The minimum optical phonon frequency and longitudinal speed of sound of crystals that contain magnesium

The table below lists the minimum optical phonon frequency and longitudinal speed of sound of 16 crystals that contain magnesium, all calculated with SevenNet-l3i5+D3(BJ) in SevenNet.

```
crystal              min. optical phonon at Γ (cm⁻¹)  longitudinal speed of sound (km/s)
Mg3Bi2S2Cl8 (C2/m)                               -65                                3.45
MgZn2Cd3Te6 (P3m1)                                17                                3.26
MgCd2HgSe4 (Cm)                                   23                                3.39
MgZnGe2O6 (Pmc2_1)                                52                                7.66
Mg2GeSnO6 (Cc)                                    62                                5.64
Mg2TiGeO6 (Cc)                                    73                                6.62
Mg2In2O5 (C2/m)                                   76                                6.03
MgHfTiO5 (C2/m)                                   84                                6.56
MgZnCdO3 (P2_1/m)                                 94                                5.94
MgHf2CdO6 (R3)                                   106                                5.26
Mg4ZnO5 (R-3m)                                   108                                8.10
Mg3ZnSi2Sn2O12 (P1)                              109                                6.00
MgScGaO4 (R3m)                                   117                                7.53
MgTiO3 (C2/m)                                    118                                7.94
CaMg4O5 (Immm)                                   138                                8.81
Mg4NiO5 (C2/m)                                   194                                8.59
```

At 8.81 km/s, the longitudinal speed of sound of CaMg4O5 is highest among these crystals, and at 3.26 km/s, that of MgZn2Cd3Te6 is lowest. On the whole, the longitudinal speed of sound follows the minimum optical phonon frequency, with crystals of higher minimum optical phonon frequency mostly showing a higher longitudinal speed of sound. A counterexample is provided by MgHf2CdO6, whose minimum optical phonon frequency of 106 cm⁻¹ is higher than the 52 cm⁻¹ of MgZnGe2O6, while its longitudinal speed of sound of 5.26 km/s is lower than that of MgZnGe2O6, which is 7.66 km/s. The same kind of departure appears for MgZnCdO3 and Mg2TiGeO6. The minimum optical phonon frequency is higher for MgZnCdO3 than for Mg2TiGeO6 (94 cm⁻¹ and 73 cm⁻¹), and yet the longitudinal speed of sound of MgZnCdO3 is lower (5.94 km/s, compared with 6.62 km/s). Averaged over the 13 crystals that contain oxygen, the longitudinal speed of sound is 6.98 km/s, compared with 3.37 km/s for the others.

In the table of phonon frequencies, a negative value stands for an imaginary frequency. Such a mode indicates that the structure is not stable in this form.